Calculations with PET-OMat-S+D3(BJ) in UPET gave the elastic constant C13 and elastic constant C12 of 9 crystals that contain sulfur. These values are collected in the table.

| crystal | structure | C13 (GPa) | C12 (GPa) |
|---|---|---|---|
| Na3AsS4 | P-42_1c | 9.5 | 7.04 |
| Al5Ga3Te2Se3S3 | P3m1 | 10.9 | 21.89 |
| Zr3SnSe7S | P3m1 | 14.1 | 25.91 |
| Zr2Sn3Se5S5 | P3m1 | 14.1 | 30.03 |
| Al2In2Se3S | P3m1 | 14.2 | 25.80 |
| V2Sn2SeS7 | P3m1 | 14.8 | 28.58 |
| GeSn3Se6S2 | P-3m1 | 19.7 | 33.25 |
| Au3SbS3 | R3c | 46.4 | 30.34 |
| AgBS2 | I-42d | 83.5 | 92.87 |

The elastic constant C13 ranges from 9.5 GPa for Na3AsS4 to 83.5 GPa for AgBS2. In most pairs of crystals, the one with the higher elastic constant C12 also has the higher elastic constant C13. Zr2Sn3Se5S5 and Al2In2Se3S break the tendency. With 30.03 GPa, the elastic constant C12 of Zr2Sn3Se5S5 is higher than the 25.80 GPa of Al2In2Se3S. Its elastic constant C13, 14.1 GPa, is lower than the 14.2 GPa of Al2In2Se3S. Compare Zr2Sn3Se5S5 and Au3SbS3. Their elastic constant C12 is close, at 30.03 GPa and 30.34 GPa. Their elastic constant C13 is far apart, at 14.1 GPa and 46.4 GPa.